Density of states near the Fermi level, substitution energy, distance to the site's neighbours and change in volume per atom of point defects in crystals that contain niobium

For this table we took 6 point defects in crystals that contain niobium and ran PBEsol calculations in the unnamed plane-wave code to get their density of states near the Fermi level, substitution energy, distance to the site's neighbours and change in volume per atom.

```
crystal    crystal structure                      defect  DOS within 0.4 eV of the Fermi level (states/eV per atom)  substitution energy (eV)  mean distance to neighbours (Å)  change in volume (%)
Nb2C               CdI2 type  Ge-doped, cell of 27 atoms                                                        0.6                       3.8                             2.39                 3.623
TaNb3Al12               P2/m  Ga-doped, cell of 32 atoms                                                        0.2                       0.0                             2.81                −0.025
NbN                NiAs type   W-doped, cell of 36 atoms                                                        0.2                       2.0                             2.15                −0.279
Ta2Nb4C3                  Cm   W-doped, cell of 27 atoms                                                        0.4                       0.5                             2.14                −0.706
Nb                       bcc  Cr-doped, cell of 32 atoms                                                        1.4                       0.4                             2.75                −1.123
Nb3Te                  Pm-3n   P-doped, cell of 32 atoms                                                        0.5                      −0.9                             2.84                −1.484
```

Of all the crystals, Ge-doped Nb2C had the highest substitution energy, 3.8 eV, and P-doped Nb3Te had the lowest substitution energy, −0.9 eV. As a tendency rather than a strict rule, the crystals with the larger distances to the site's neighbours had the lower substitution energies. Take Ge-doped Nb2C and W-doped Ta2Nb4C3. Ge-doped Nb2C had a larger distance to the site's neighbours (2.39 Å vs. 2.14 Å) but a higher substitution energy (3.8 eV vs. 0.5 eV), which went against the trend. The defects were neutral, and their energies were for atoms exchanged with the pure elements.